**Screening of crystals that contain scandium: maximum zone-centre phonon frequency without LO shift, minimum optical phonon frequency and shear modulus**

Listed below are the maximum zone-centre phonon frequency without LO shift, minimum optical phonon frequency and shear modulus of 12 crystals that contain scandium, as obtained from calculations at the PET-OMAD-S level with UPET.

| crystal | structure | max. phonon at Γ, no LO shift (cm⁻¹) | min. optical phonon at Γ (cm⁻¹) | shear modulus (GPa) |
|---|---|---|---|---|
| Lu2Sc3N5 | Immm | 610.5 | 118.9 | 156.46 |
| YSc5N6 | P-3m1 | 649.3 | 103.3 | 156.24 |
| Sc3GaN4 | I4/mmm | 575.6 | 110.1 | 146.65 |
| ScTaB2 | Pmn2_1 | 686.8 | 145.0 | 146.39 |
| Y2ScAlN4 | R3m | 646.5 | 115.1 | 114.45 |
| Y2ScInN4 | P4mm | 614.1 | 84.0 | 108.71 |
| YSc2In2N5 | Immm | 604.4 | 103.9 | 100.88 |
| ScNbSi2 | Pmc2_1 | 423.4 | 139.2 | 87.73 |
| NaScO2 | R-3m | 520.1 | 162.9 | 72.60 |
| ScGaNi2 | Heusler | 273.7 | 121.1 | 43.79 |
| ScCuS2 | P3m1 | 372.8 | 111.8 | 39.99 |
| Cs2ScCuCl6 | P-3m1 | 300.6 | -32.7 | 7.30 |

A positive relation between maximum zone-centre phonon frequency without LO shift and shear modulus is apparent. Crystals whose maximum zone-centre phonon frequency without LO shift is higher generally have a higher shear modulus, though not in every case. ScTaB2 and Lu2Sc3N5 go against this tendency. ScTaB2 has the higher maximum zone-centre phonon frequency without LO shift of the two (686.8 cm⁻¹ against 610.5 cm⁻¹). Yet its shear modulus is lower: 146.39 GPa against 156.46 GPa. The mean shear modulus is 130.56 GPa for the 6 entries that contain nitrogen and 66.30 GPa for all other entries. The shear modulus ranges from 7.30 GPa for Cs2ScCuCl6 to 156.46 GPa for Lu2Sc3N5. In the table of phonon frequencies, negative values denote imaginary frequencies, which indicate that the structure is not stable in this form.